Calculated degree of spin polarisation near the Fermi level, density of states near the Fermi level and maximum atomic spin moment for crystals that contain tellurium

Below are 9 crystals that contain tellurium. Their degree of spin polarisation near the Fermi level, density of states near the Fermi level and maximum atomic spin moment come from LAK calculations carried out in VASP 6.6.1. Before these calculations, the crystal structures had been relaxed with PBE. The mean atomic mass needs no calculation beyond the formula itself.

| crystal | structure | mean atomic mass (u) | degree of spin polarisation (%) | DOS within 0.2 eV of the Fermi level (states/eV per atom) | max. spin moment of an atom (μB) |
|---|---|---|---|---|---|
| KTiTeO | Pmm2 | 57.64 | 52.61 | 0.2 | 0.92 |
| Ni2TeO | P2_1/m | 65.25 | 56.83 | 0.4 | 1.31 |
| CoPb2TeO6 | Fm-3m | 69.69 | 100.00 | 0.6 | 2.66 |
| NaLiMn2Te4 | Pm | 81.28 | 97.10 | 0.3 | 4.31 |
| MnCuTe2 | R-3m | 93.42 | 79.38 | 0.3 | 4.17 |
| Cr3Te4 | C2/m | 95.20 | 98.53 | 0.3 | 3.64 |
| CrAuTe2 | P-3m1 | 126.04 | 34.84 | 0.3 | 3.56 |
| TbTe | rock salt | 143.26 | 70.59 | 1.8 | 5.64 |
| TbTe | WC type | 143.26 | 83.29 | 2.9 | 5.90 |

TbTe (WC type) has the largest maximum atomic spin moment in the table, 5.90 μB, and KTiTeO the smallest, 0.92 μB. Crystals with a larger maximum atomic spin moment mostly have a higher mean atomic mass as well.

The tendency does not hold for NaLiMn2Te4 and CrAuTe2. Although NaLiMn2Te4 has the larger maximum atomic spin moment, 4.31 μB compared with 3.56 μB, its mean atomic mass of 81.28 u is lower than the 126.04 u of CrAuTe2. Of the crystals listed, 3 contain oxygen. Their mean maximum atomic spin moment is 1.63 μB, compared with 4.54 μB for the others.